This table shows the mean nearest-neighbour distance and surface energy of 9 films with (100) faces that contain tin. None of the values is measured: all were calculated in SevenNet with SevenNet-l3i5.

| crystal | crystal structure | film | mean nearest-neighbour distance (Å) | surface energy (J/m²) |
|---|---|---|---|---|
| VSnO4(100) | Cmmm | 9.7 Å | 1.9487 | 1.136 |
| Mg2SnO4(100) | Pbam | 7.8 Å | 2.0103 | 1.419 |
| CuSnO2(100) | P4/nmm | 5.7 Å | 2.0524 | 0.506 |
| SnO2(100) | rutile | 12.1 Å | 2.0652 | 1.086 |
| Mn2FeSn(100) | Ama2 | 6.3 Å | 2.4610 | 1.110 |
| NiCuAgSn(100) | Pmn2_1 | 6.5 Å | 2.6372 | 0.974 |
| Cu2AuSn3(100) | C2/m | 10.9 Å | 2.6607 | 0.460 |
| Ag3Sn(100) | Pmmn | 4.9 Å | 2.9625 | 0.516 |
| Sn(100) | I4_1/amd | 5.9 Å | 2.9662 | 0.211 |

The surface energy ranges from 0.211 J/m² for Sn(100) to 1.419 J/m² for Mg2SnO4(100). There is a tendency in the table for the surface energy to be lower where the mean nearest-neighbour distance is larger. Mn2FeSn(100) and CuSnO2(100) are one example that goes against this tendency. Mn2FeSn(100) has the larger mean nearest-neighbour distance (2.4610 Å against 2.0524 Å), but its surface energy is higher: 1.110 J/m² against 0.506 J/m². A similar mean nearest-neighbour distance does not mean a similar surface energy. CuSnO2(100) (2.0524 Å) and SnO2(100) (2.0652 Å) show this, with surface energies of 0.506 J/m² and 1.086 J/m².